Here are 10 point defects in crystals that contain nickel, each with its distance to the site's neighbours, density of states near the Fermi level and change in volume per atom as calculated with PBE in CP2K 2026.2.

```
crystal	crystal structure	defect	mean distance to neighbours (Å)	DOS within 0.4 eV of the Fermi level (states/eV per atom)	change in volume (%)
Ni3PtSi4	R3	25% Al	2.66	0.3	0.379
NiPdSiGe	Pmm2	25% Sn	2.75	0.3	3.542
NiPtSi2	Pmn2_1	25% In	2.84	0.4	11.028
Al3Ni	Cmmm	12.5% Pd	2.78	0.4	1.092
Ni8Si3Ge	Pm	12.5% Au	2.72	0.5	6.829
Al4NiIr2Ru	R-3m	25% Fe	2.59	0.5	-0.017
Al3CoNiRu	P3m1	25% Pd	2.57	0.5	0.786
LaNi2As2	P4/nmm	25% Si	2.42	0.5	-1.245
AlNi	R-3m	25% Co	2.61	0.7	-0.641
NbNiSi	half-Heusler	25% Co	2.44	0.7	-0.618
```

By distance to the site's neighbours, NiPtSi2 with 25% In comes out on top with 2.84 Å and LaNi2As2 with 25% Si at the bottom with 2.42 Å. The distance to the site's neighbours mostly goes up with the change in volume per atom. Ni8Si3Ge with 12.5% Au and Al3Ni with 12.5% Pd are an exception. Ni8Si3Ge with 12.5% Au has a larger change in volume per atom than Al3Ni with 12.5% Pd (6.829 % and 1.092 %), but a smaller distance to the site's neighbours (2.72 Å and 2.78 Å). Al3CoNiRu with 25% Pd and AlNi with 25% Co are another exception. Al3CoNiRu with 25% Pd has the larger change in volume per atom (0.786 % against -0.641 %), yet its distance to the site's neighbours is smaller than that of AlNi with 25% Co: 2.57 Å against 2.61 Å.